UPET was used to calculate maximum shift of a host atom and defect formation energy at the PET-OMat-S level for 13 point defects in crystals that contain gallium, and the table reports the values obtained.

| crystal | crystal structure | defect | max. shift of a host atom (Å) | defect formation energy (eV) |
|---|---|---|---|---|
| Ga2SbAs | P-4m2 | Li interstitial, +2.4% biaxial strain in the (001) plane, cell of 33 atoms | 0.09 | −0.54 |
| GaAl3N4 | Pm | N vacancy (site 1 of 4), cell of 31 atoms | 0.14 | 4.13 |
| Al2GaInN4 | I-4 | In vacancy, cell of 31 atoms | 0.21 | 5.26 |
| AlGaIn2N4 | Pm | N vacancy (next to 1 Al), cell of 31 atoms | 0.22 | 1.56 |
| Ga2In3As2P3 | R3m | In vacancy (next to 4 P), cell of 29 atoms | 0.22 | 3.74 |
| GaBP2 | P3m1 | B-on-Ga antisite, cell of 36 atoms | 0.26 | −0.32 |
| Ga3In2Sb5 | R3m | In vacancy (site 1 of 2), cell of 29 atoms | 0.45 | 1.81 |
| Ga2AsN | P3m1 | Ga vacancy (4-fold site), cell of 35 atoms | 0.47 | 0.94 |
| Ga3InS6 | R3 | In interstitial, cell of 31 atoms | 0.57 | 0.95 |
| AlGa2Sb3 | P3m1 | Sb vacancy (next to 4 Ga), cell of 23 atoms | 0.79 | 2.56 |
| GaBAsP | R3m | P interstitial, cell of 29 atoms | 0.80 | 1.39 |
| AlGa3P2N2 | Cm | H interstitial, cell of 33 atoms | 0.80 | 0.08 |
| GaSb | zinc blende | Sb interstitial, cell of 33 atoms | 2.13 | 2.61 |

The largest maximum shift of a host atom in the table belongs to the Sb interstitial in GaSb (2.13 Å), the smallest to the Li interstitial in Ga2SbAs (0.09 Å). In this set of crystals, maximum shift of a host atom shows no clear dependence on defect formation energy. The defect formation energy is almost equal for the Sb vacancy in AlGa2Sb3 (2.56 eV) and the Sb interstitial in GaSb (2.61 eV). The maximum shift of a host atom, however, differs clearly: 0.79 Å against 2.13 Å.